We report the density of states near the Fermi level, degree of spin polarisation near the Fermi level and formation energy of 17 crystals of space group I-42m, calculated at the PBEsol level with VASP. Unlike the other columns, the mean atomic mass comes from the formula alone.

```
crystal     DOS within 0.2 eV of the Fermi level (states/eV per atom)  degree of spin polarisation (%)  formation energy (eV/atom)  mean atomic mass (u)
FeAg2GeTe4                                                       0.79                             32.6                       0.225                106.83
MnAg2GeTe4                                                       0.37                             25.7                       0.169                106.71
CoCu2GeTe4                                                       0.66                             25.7                       0.004                 96.13
Mn2GaAgTe4                                                       0.20                             12.6                      -0.062                 99.73
MnAu2GeS4                                                        0.14                             21.4                      -0.163                 81.22
MnAu2SnS4                                                        0.24                             21.4                      -0.177                 86.98
CoAg2SnS4                                                        0.44                             56.8                      -0.213                 65.20
ZrTl2NiTe4                                                       0.88                             18.9                      -0.274                133.63
MnCu2PtS4                                                        0.62                             16.6                      -0.290                 63.17
FeCu2SnS4                                                        0.40                             51.1                      -0.355                 53.74
MnCu2PbS4                                                        0.34                             73.3                      -0.363                 64.68
Cu3BiO4                                                          0.66                             32.6                      -0.661                 57.95
Cu2HgSnO4                                                        0.52                             46.4                      -0.685                 63.80
ScV2AgO6                                                         0.41                             73.4                      -2.243                 35.07
LaYFe2O6                                                         0.63                             66.3                      -2.470                 43.55
ZrTi2PbO6                                                        0.57                             29.2                      -2.621                 49.02
LaTi2FeO6                                                        0.51                             59.8                      -2.740                 38.65
```

Across the set, density of states near the Fermi level spans 0.14 states/eV per atom (MnAu2GeS4) to 0.88 states/eV per atom (ZrTl2NiTe4). Across these crystals, formation energy does not follow density of states near the Fermi level in any evident way. For MnCu2PtS4 and LaYFe2O6, the densities of states near the Fermi level almost coincide at 0.62 states/eV per atom and 0.63 states/eV per atom, while the formation energies are -0.290 eV/atom and -2.470 eV/atom. Among the 6 crystals that contain manganese, the mean density of states near the Fermi level is 0.32 states/eV per atom. For all others it is 0.59 states/eV per atom.